Crystals of space group P-4m2: calculated elastic constant C13 and Poisson's ratio

The values below are elastic constant C13 and Poisson's ratio of 11 crystals of space group P-4m2, computed with LDA as implemented in VASP. The mean atomic mass requires no calculation beyond the formula itself.

```
crystal    C13 (GPa)  Poisson's ratio  mean atomic mass (u)
InBN2         166.15           0.2806                  38.4
GaInN2        141.12           0.3033                  53.1
MgZn2CdO4     132.13           0.3943                  41.4
CdZnS2         67.04           0.3494                  60.5
ZnCdSe2        55.75           0.3468                  83.9
Al2SbAs        48.61           0.2733                  62.7
Ga2SbAs        45.23           0.2644                  84.0
ZnCdTe2        42.57           0.3305                 108.2
In2SbAs        41.76           0.3082                 106.6
HgCdTe2        40.53           0.3554                 142.1
CsKCdSe2       23.33           0.3621                  88.5
```

The highest elastic constant C13 in the table belongs to InBN2 (166.15 GPa), the lowest to CsKCdSe2 (23.33 GPa). In this table, the elastic constant C13 tends to fall as the mean atomic mass rises. Against this tendency, ZnCdTe2 combines a higher mean atomic mass than CsKCdSe2 (108.2 u against 88.5 u) with an elastic constant C13 that is higher (42.57 GPa against 23.33 GPa). In the series Al2SbAs 48.61 GPa, Ga2SbAs 45.23 GPa, In2SbAs 41.76 GPa, one element moves down its group, and the elastic constant C13 falls at each step.